The volume per atom and density of states near the Fermi level of 9 crystals that contain tin, calculated at the r2SCAN+D3(BJ)-ATM level with the unnamed code, are listed in the table.

| crystal | structure | volume per atom (Å³) | DOS within 0.2 eV of the Fermi level (states/eV per atom) |
|---|---|---|---|
| TaSnS4 | P2/m | 22.2 | 0.398 |
| ZnSnN2 | P-6m2 | 14.6 | 0.233 |
| ThSn | CsCl type | 28.8 | 1.602 |
| Ag2Sn | antifluorite | 22.3 | 0.375 |
| Ag3Sn | Pmmn | 18.5 | 0.268 |
| CuPd3Sn4 | P-3m1 | 19.5 | 0.337 |
| NbSnS4 | P2/m | 22.0 | 0.443 |
| Cu2AgSn | P-6m2 | 17.5 | 0.395 |
| Si2GeSnC2 | P3m1 | 15.4 | 0.099 |

- Crystals with a larger volume per atom tend to show a higher density of states near the Fermi level as well.
- This tendency is not followed by Ag2Sn and NbSnS4. Although the volume per atom of Ag2Sn is larger (22.3 Å³ against 22.0 Å³), its density of states near the Fermi level of 0.375 states/eV per atom is lower than the 0.443 states/eV per atom of NbSnS4.
- The largest volume per atom is found for ThSn (28.8 Å³), the smallest for ZnSnN2 (14.6 Å³).